### The volume per atom and density of crystals of space group P-4m2

In the table below are the volume per atom and density of 16 crystals of space group P-4m2. These values were not taken from elsewhere but calculated by us with r2SCAN in VASP 6.6.1. The mean atomic mass in the table is not a result of the calculations but follows directly from the formula.

```
crystal,mean atomic mass (u),volume per atom (Å³),density (g/cm³)
Zn4Te3Se,90,27.002,5.6
BaLiCuO2,48,16.178,4.9
ScGaCdC2,50,15.818,5.3
Nb6InSn,99,18.651,8.8
Al2Ga3InN6,38,11.704,5.5
Ge6SnPb5,133,31.587,7.0
AlCuTe2,86,27.363,5.2
SrPdPt,130,20.120,10.7
ZrGe3O8,36,10.301,5.9
Zr2Ag2Si3Ge,69,17.282,6.7
Li3MgAl4,19,16.753,1.9
ZrHf2NbO8,56,10.932,8.5
HfTi2VO8,38,11.843,5.3
Zn3CdO4,47,12.890,6.0
Ti2CoIrSb2,98,18.066,9.0
In3AgAs2Te2,107,31.185,5.7
```

The table suggests that a larger volume per atom goes, more often than not, with a higher mean atomic mass. Against this trend, Li3MgAl4 combines a larger volume per atom than ZrHf2NbO8 (16.753 Å³ versus 10.932 Å³) with a mean atomic mass that is lower (19 u versus 56 u).

The volume per atom ranges from 10.301 Å³ for ZrGe3O8 up to 31.587 Å³ for Ge6SnPb5. The mean volume per atom of the 3 crystals that contain tellurium is 28.517 Å³. The crystals that remain have a mean volume per atom of 16.317 Å³.